### Work function and density of states near the Fermi level of films that contain copper

This page collects the calculated work function and density of states near the Fermi level of 8 films that contain copper, obtained with PBE+D3(BJ) in GPAW 26.7.0. The geometries used here were relaxed with PBE beforehand.

```
crystal          crystal structure                     film  work function (eV)  DOS within 0.2 eV of the Fermi level (states/eV per atom)
AlCu(001)                        –  13 Å, Cu at the surface               4.292                                                      0.259
Cu2AgSn(010)                P2_1/m                    9.0 Å               4.474                                                      0.282
Al3Cu2Au(001)                    –  13 Å, Au at the surface               4.442                                                      0.296
Al3Cu2Ag(001)                    –  13 Å, Ag at the surface               4.067                                                      0.296
InCuAu(001)                   Cmcm                   11.3 Å               4.538                                                      0.363
Cu2As(001)                  P4/nmm                   11.9 Å               4.665                                                      0.419
MgCu2SnSe4(100)               C2/m                    6.3 Å               5.301                                                      0.443
InCuO2(11-20)                 P3m1                    7.0 Å               4.618                                                      0.644
```

The work function ranges from 4.067 eV for Al3Cu2Ag(001) to 5.301 eV for MgCu2SnSe4(100). Where the work function is larger, the density of states near the Fermi level is usually higher too. Cu2AgSn(010) and Al3Cu2Ag(001) are an exception. With 4.474 eV against 4.067 eV, Cu2AgSn(010) has the larger work function, yet its density of states near the Fermi level of 0.282 states/eV per atom is lower than the 0.296 states/eV per atom of Al3Cu2Ag(001). Compare Cu2As(001) and InCuO2(11-20): nearly equal work function (4.665 eV, 4.618 eV), clearly different density of states near the Fermi level (0.419 states/eV per atom, 0.644 states/eV per atom). The work function averages 4.267 eV among the 3 crystals that contain aluminium and 4.719 eV among the rest.